## Comparing density of states near the Fermi level and mean nearest-neighbour distance across crystals of two elements

We calculated density of states near the Fermi level and mean nearest-neighbour distance for 14 crystals of two elements. The method was LDA and the program was GPAW 26.7.0. The results are collected in the table below.

| crystal | DOS within 0.2 eV of the Fermi level (states/eV per atom) | mean nearest-neighbour distance (Å) |
|---|---|---|
| V3Pt (Pm-3n) | 1.32 | 2.428 |
| TaAl (P4/mmm) | 0.38 | 2.783 |
| Al3Co (Cu3Au type) | 0.36 | 2.637 |
| Ag3Sn (Cu3Au type) | 0.28 | 2.914 |
| TaMo2 (P4/mmm) | 0.47 | 2.717 |
| TaS2 (CdI2 type) | 0.46 | 2.443 |
| TlHg (CsCl type) | 0.47 | 3.188 |
| HfCu (CsCl type) | 1.36 | 2.738 |
| ScBi (rock salt) | 0.20 | 2.936 |
| Si7C (Amm2) | 0.11 | 2.127 |
| TaO (rock salt) | 0.63 | 2.198 |
| TaMo3 (Cmmm) | 0.47 | 2.684 |
| CaPd (CsCl type) | 0.39 | 2.962 |
| Ag3Bi (P-6m2) | 0.37 | 2.843 |

The density of states near the Fermi level is highest for HfCu (1.36 states/eV per atom) and lowest for Si7C (0.11 states/eV per atom). The density of states near the Fermi level and the mean nearest-neighbour distance show no clear relation in this table.